Calculations with PBE in Quantum ESPRESSO gave the defect formation energy and density of states near the Fermi level of 9 point defects in crystals that contain bismuth, which are listed in the table.

| crystal | crystal structure | defect | defect formation energy (eV) | DOS within 0.4 eV of the Fermi level (states/eV per atom) |
|---|---|---|---|---|
| Lu2AgIrBi2 | R3m | Bi vacancy (4-fold site), cell of 23 atoms | 2.85 | 0.29 |
| Au4PbBi | F-43m | Pb interstitial, cell of 25 atoms | 2.22 | 0.30 |
| Li5Bi | R32 | Li vacancy (next to 3 Bi and 9 Li), cell of 23 atoms | 0.14 | 0.38 |
| NaBi | P4/mmm | Bi interstitial, cell of 33 atoms | 1.90 | 0.38 |
| In5Bi | R-3m | In-on-Bi antisite, cell of 24 atoms | 0.05 | 0.42 |
| Pd2BiSb | P-6m2 | Sb interstitial, cell of 33 atoms | 1.68 | 0.48 |
| Zr5Bi3As | P6_3/mcm | As vacancy, cell of 35 atoms | 1.32 | 0.62 |
| La5Bi3 | P6_3/mcm | B interstitial, cell of 33 atoms | 0.06 | 1.03 |
| La4BiSb | I4mm | Bi vacancy, cell of 29 atoms | 3.73 | 1.35 |

The Bi vacancy in La4BiSb came out with the highest defect formation energy (3.73 eV), while the In-on-Bi antisite in In5Bi had the lowest (0.05 eV). The table showed no evident trend linking the defect formation energy to the density of states near the Fermi level.